Crystals of two elements: densities of states near the Fermi level

Below are 11 crystals of two elements. The densities of states near the Fermi level in the table come from rSCAN calculations run in GPAW 26.7.0. The crystal structures were relaxed with PBE beforehand, and these calculations use those geometries. The mean atomic mass is not a calculated result. It follows directly from the chemical formula.

```
crystal,mean atomic mass (u),DOS within 0.2 eV of the Fermi level (states/eV per atom)
InN (WC type),64.41,0.10
ScP (rock salt),37.97,0.10
SnC (R-3m),65.36,0.11
WC (WC type),97.93,0.13
ZnCu4 (I4/m),63.91,0.28
WO2 (rutile),71.95,0.29
PtGe (P2_13),133.86,0.29
Mg3Au (P6_3/mmc),67.47,0.29
WSi (WC type),105.96,0.31
PtGe2 (Pnnm),113.45,0.35
LaPb3 (Cu3Au type),190.13,0.65
```

There is a tendency for the density of states near the Fermi level to be higher where the mean atomic mass is higher. SnC has a higher mean atomic mass than ZnCu4 (65.36 u vs. 63.91 u), yet the density of states near the Fermi level of SnC is lower: 0.11 states/eV per atom vs. 0.28 states/eV per atom.